### Minimum direct gap, electron affinity and ionisation energy of films that contain selenium

Using SIESTA 5.4.2 with RPBE, we obtained the minimum direct gap, electron affinity and ionisation energy of 10 films that contain selenium, listed below. Structural relaxation was done separately, with PBE.

```
crystal               crystal structure    film  minimum direct gap (eV)  electron affinity (eV)  ionisation energy (eV)
CaSe(001)                     rock salt   8.9 Å                     2.52                   2.045                   4.567
GaCuTeSe(010)                        Cc  12.5 Å                     0.99                   3.742                   4.728
Cd2HgSeS2(11-20)                   P3m1   6.4 Å                     1.65                   3.817                   5.467
GaCuSe2(110)                      I-42d   4.0 Å                     2.05                   3.456                   5.477
AlCuSe2(110)                      I-42d   4.0 Å                     2.63                   3.012                   5.643
Mg2Cd2TeSe3(11-20)                 P3m1  11.0 Å                     1.97                   3.717                   5.687
Mg3Cd3Te2SeS3(10-10)               P31m  19.5 Å                     1.76                   3.941                   5.698
Cd5Se4S(11-20)                      R3m   8.7 Å                     1.67                   4.065                   5.737
MgCdSe2(10-10)                   P6_3mc   3.7 Å                     2.53                   3.215                   5.741
Zn5Se2S3(11-20)                     R3m   7.9 Å                     2.73                   3.288                   6.019
```

The minimum direct gap and the electron affinity broadly move in opposite directions: where the minimum direct gap is larger, the electron affinity is mostly smaller. For Zn5Se2S3(11-20) and CaSe(001) the pattern is reversed: Zn5Se2S3(11-20) leads in minimum direct gap (2.73 eV against 2.52 eV), yet its electron affinity is larger (3.288 eV against 2.045 eV). Among these crystals, Zn5Se2S3(11-20) has the largest minimum direct gap (2.73 eV) and GaCuTeSe(010) the smallest (0.99 eV). For the 3 crystals that contain tellurium, the minimum direct gap averages 1.57 eV. The other crystals average 2.25 eV.